You'll find 10 point defects in crystals that contain germanium listed below together with their maximum shift of a host atom and density of states near the Fermi level, each calculated with PBEsol using GPAW 26.7.0.

```
crystal,crystal structure,defect,max. shift of a host atom (Å),DOS within 0.4 eV of the Fermi level (states/eV per atom)
Si3Ge4Pb,P-4m2,"Ge vacancy (next to 4 Si), cell of 31 atoms",2.27,0.21
SiGe2Sn,R3m,"Si vacancy, cell of 27 atoms",1.95,0.22
Ge2PbC3,P3m1,"Cu interstitial, cell of 25 atoms",0.35,0.22
Si4Ge3C,Amm2,"C-on-Si antisite (next to 4 Ge), cell of 32 atoms",0.30,0.13
Ge2Se3S,–,"Se vacancy (site 1 of 3), sheet, cell of 35 atoms",0.29,0.22
Ge7C,R3m,"C vacancy, −1.6% biaxial strain in the (111) plane, cell of 31 atoms",0.25,0.30
Si2GeSnC2,P3m1,"H interstitial, cell of 25 atoms",0.22,0.09
Si2GeSn,P3m1,"Si-on-Sn antisite, cell of 36 atoms",0.17,0.09
MnAlGe,P4/nmm,"Mn vacancy, cell of 23 atoms",0.12,0.48
SiGe3Sn2,P3m1,"Ge-on-Si antisite, cell of 24 atoms",0.04,0.09
```

The maximum shift of a host atom is largest for the Ge vacancy in Si3Ge4Pb, at 2.27 Å, and smallest for the Ge-on-Si antisite in SiGe3Sn2, at 0.04 Å. The maximum shift of a host atom and the density of states near the Fermi level seem to vary quite independently of each other in these crystals.